# Films with (100) faces and their ionisation energy, mean nearest-neighbour distance and minimum direct gap

We consider 10 films with (100) faces. Their ionisation energy, mean nearest-neighbour distance and minimum direct gap were calculated with VASP at the r2SCAN level and are listed below.

\begin{tabular}{lrrrrr}
\hline
crystal & crystal structure & film & ionisation energy (eV) & mean nearest-neighbour distance (Å) & minimum direct gap (eV) \\
\hline
SiC(100) & Pmma & 9.0 Å & 4.4 & 1.77 & 0.3 \\
NaZnSb(100) & P4/nmm & 8.8 Å & 3.5 & 2.82 & 0.5 \\
YSc4N5(100) & I4/m & 3.6 Å & 3.6 & 2.11 & 1.3 \\
TlS(100) & I4/mcm & 3.8 Å & 5.7 & 2.73 & 1.6 \\
Mg2SeS(100) & Pmmn & 9.4 Å & 5.1 & 2.54 & 1.7 \\
ZnSiN2(100) & Pna2\_1 & 13.1 Å & 5.7 & 1.77 & 2.5 \\
GaAlN2(100) & Pca2\_1 & 8.2 Å & 5.8 & 1.83 & 2.6 \\
GaB2N3(100) & Imm2 & 8.2 Å & 6.0 & 1.59 & 2.9 \\
CsCSN(100) & Pnma & 15.9 Å & 5.8 & 1.79 & 4.8 \\
Al2O3(100) & C2/m & 5.7 Å & 7.3 & 1.78 & 5.2 \\
\hline
\end{tabular}

Of the crystals listed, Al2O3(100) has the highest ionisation energy, 7.3 eV, and NaZnSb(100) the lowest, 3.5 eV. As the ionisation energy increases, the minimum direct gap mostly increases too.

Compare SiC(100) with NaZnSb(100). The ionisation energy is higher for SiC(100) (4.4 eV, against 3.5 eV), while the minimum direct gap of SiC(100) is smaller (0.3 eV, against 0.5 eV). ZnSiN2(100) and CsCSN(100) have nearly the same ionisation energy (5.7 eV and 5.8 eV) but clearly different minimum direct gaps: 2.5 eV and 4.8 eV.